### Crystals of three elements: Poisson's ratio and density

Here 12 crystals of three elements are compared by their Poisson's ratio and density, each value calculated with SevenNet-l3i5+D3(BJ) as implemented in SevenNet 0.13.0.

| crystal | Poisson's ratio | density (g/cm³) |
|---|---|---|
| SrMg3O4 (Pm-3m) | 0.210 | 3.92 |
| ScTaS6 (Pm) | 0.277 | 4.61 |
| ScIn3O6 (R32) | 0.331 | 6.34 |
| YAlO3 (Imma) | 0.300 | 5.32 |
| Zr3Hf2O10 (R-3m) | 0.323 | 7.95 |
| HfTiF8 (P2) | 0.245 | 4.30 |
| ZrHfO4 (Pmmn) | 0.354 | 8.20 |
| GaAlN2 (P3m1) | 0.270 | 4.73 |
| SiSbTe3 (R-3) | 0.279 | 5.77 |
| Mg4CdO5 (Immm) | 0.260 | 4.70 |
| Sr4SeS3 (Pm-3m) | 0.274 | 3.94 |
| MgHgSe2 (P6_3mc) | 0.367 | 5.71 |

The density ranges from 3.92 g/cm³ for SrMg3O4 up to 8.20 g/cm³ for ZrHfO4. Poisson's ratio and density tend to move together here, a higher Poisson's ratio mostly coming with a higher density.

MgHgSe2 runs against this trend. Its Poisson's ratio is higher than that of Zr3Hf2O10 (0.367 against 0.323), yet its density is lower (5.71 g/cm³ against 7.95 g/cm³). Another exception appears with ScTaS6 and GaAlN2: ScTaS6 has the higher Poisson's ratio (0.277 against 0.270), yet its density is lower than that of GaAlN2 (4.61 g/cm³ against 4.73 g/cm³). If only the 3 crystals that contain hafnium are taken, the mean density is 6.82 g/cm³. Without them it is 5.00 g/cm³. Similar Poisson's ratio does not guarantee similar density, as SiSbTe3 (0.279, 5.77 g/cm³) and Sr4SeS3 (0.274, 3.94 g/cm³) show.